# Calculated formation energy, density and volume per atom of crystals that contain tantalum

For this exercise, the formation energy, density and volume per atom of 10 crystals that contain tantalum were calculated with PBE, using VASP 6.6.1, and collected in the table below. The mean atomic mass in the table was not a result of the calculations but followed directly from the formula.

```
crystal,structure,formation energy (eV/atom),density (g/cm³),volume per atom (Å³),mean atomic mass (u)
Y3TaO7,Cmcm,-3.44,6.295,13.421,50.88
YTaO4,C2/c,-3.28,7.362,12.550,55.64
LaTaO4,P2_1/c,-3.27,7.613,13.954,63.98
Ba2TaGaO6,P4/mmm,-2.68,7.554,13.657,62.13
TaAlO4,R-3m,-2.48,7.755,9.704,45.32
Ta3WO8,Pmmm,-2.38,9.980,11.851,71.22
HfTa2N3,P2/m,-1.16,14.577,11.057,97.07
Ta3V3N4,P4mm,-0.92,11.263,11.083,75.17
TiTa2NbV2C4,Pm,-0.60,9.130,11.869,65.26
TaV2MoSe6,R3,-0.56,7.069,20.029,85.26
```

In this set, the volume per atom ranged from 9.704 Å³ for TaAlO4 to 20.029 Å³ for TaV2MoSe6. On the whole, the volume per atom was smaller where the density was higher. This did not hold for LaTaO4 and Y3TaO7. Although the density was higher for LaTaO4 (7.613 g/cm³) than for Y3TaO7 (6.295 g/cm³), the volume per atom of LaTaO4 (13.954 Å³) was larger than that of Y3TaO7 (13.421 Å³). We found LaTaO4 to be denser than Y3TaO7 even though its volume per atom was larger. Its mean atomic mass was 63.98 u, compared with 50.88 u for Y3TaO7. Because density is the ratio of these two quantities, the heavier atoms of LaTaO4 accounted for the result. For LaTaO4 and TaAlO4, the density hardly differed (7.613 g/cm³ against 7.755 g/cm³), yet the volume per atom was 13.954 Å³ for the first and 9.704 Å³ for the second.